## Calculated mean nearest-neighbour distance and surface energy for films that contain tin

We use UPET 0.3.1 to calculate, with PET-OMAD-S, the mean nearest-neighbour distance and surface energy of 9 films that contain tin. The table collects the results.

```
crystal            crystal structure    film  mean nearest-neighbour distance (Å)  surface energy (J/m²)
InAgSn(010)                     Amm2   5.2 Å                                 2.89                  0.631
Ge2SnTe2Se(11-20)               P3m1   8.3 Å                                 2.71                  0.296
WGeSn(100)                      C2/m  17.3 Å                                 2.72                  1.128
SnPbTe2(110)                  P4/mmm   9.7 Å                                 3.10                  0.249
Cu2AgAuSn2(100)                 I4mm   8.2 Å                                 2.62                  0.930
Sn2TeS(11-20)                   R-3m   6.4 Å                                 2.79                  0.515
SrSnP(100)                    P4/nmm   8.6 Å                                 2.62                  0.702
Ni2AgSn(110)                 Heusler   6.5 Å                                 2.57                  1.263
CuAu2Sn3(11-20)                 R-3c  11.1 Å                                 2.66                  0.716
```

The mean nearest-neighbour distance is largest for SnPbTe2(110) and smallest for Ni2AgSn(110): 3.10 Å against 2.57 Å. Crystals with a higher surface energy mostly have a smaller mean nearest-neighbour distance. Compare WGeSn(100) and SrSnP(100). The surface energy of WGeSn(100) is higher, 1.128 J/m² against 0.702 J/m², but its mean nearest-neighbour distance is larger: 2.72 Å against 2.62 Å. Compare also InAgSn(010) and Ge2SnTe2Se(11-20): the surface energy is 0.631 J/m² for InAgSn(010) and 0.296 J/m² for Ge2SnTe2Se(11-20), so InAgSn(010) has the higher surface energy. The mean nearest-neighbour distance, however, is larger for InAgSn(010) (2.89 Å) than for Ge2SnTe2Se(11-20) (2.71 Å).